## Values of elastic constant C44, density, elastic constant C12 and Debye temperature in crystals of space group Im-3m

The following table gives calculated elastic constant C44, density, elastic constant C12 and Debye temperature for 9 crystals of space group Im-3m. The calculations used EAM as implemented in LAMMPS 22 Jul 2025.

| crystal | C44 (GPa) | density (g/cm³) | C12 (GPa) | elastic Debye temperature (K) |
|---|---|---|---|---|
| Fe4Co3Ni | 122.7 | 8.3 | 158.8 | 402.7 |
| Fe7W | 130.2 | 9.9 | 167.4 | 445.3 |
| FeMo7 | 113.0 | 9.9 | 153.1 | 458.3 |
| AgMo7 | 106.0 | 10.1 | 141.9 | 430.8 |
| Fe7Pt | 127.9 | 10.6 | 172.7 | 425.3 |
| Ta3Mo5 | 103.7 | 12.9 | 176.7 | 360.2 |
| Ta7Ag | 81.9 | 15.7 | 139.2 | 255.0 |
| CoW7 | 149.1 | 18.0 | 185.4 | 370.2 |
| TaW7 | 150.0 | 19.0 | 202.4 | 362.7 |

The density ranges from 8.3 g/cm³ for Fe4Co3Ni to 19.0 g/cm³ for TaW7. Crystals with a higher density generally have a lower Debye temperature.

Take AgMo7 and Fe4Co3Ni. The density of AgMo7 is higher, 10.1 g/cm³ against 8.3 g/cm³, but its Debye temperature, 430.8 K, is higher than that of Fe4Co3Ni, 402.7 K. Likewise, CoW7 and Ta3Mo5 do not follow the pattern. With 18.0 g/cm³, CoW7 has the higher density of the two, compared with 12.9 g/cm³ for Ta3Mo5, yet the Debye temperature of CoW7 (370.2 K) is higher than that of Ta3Mo5 (360.2 K).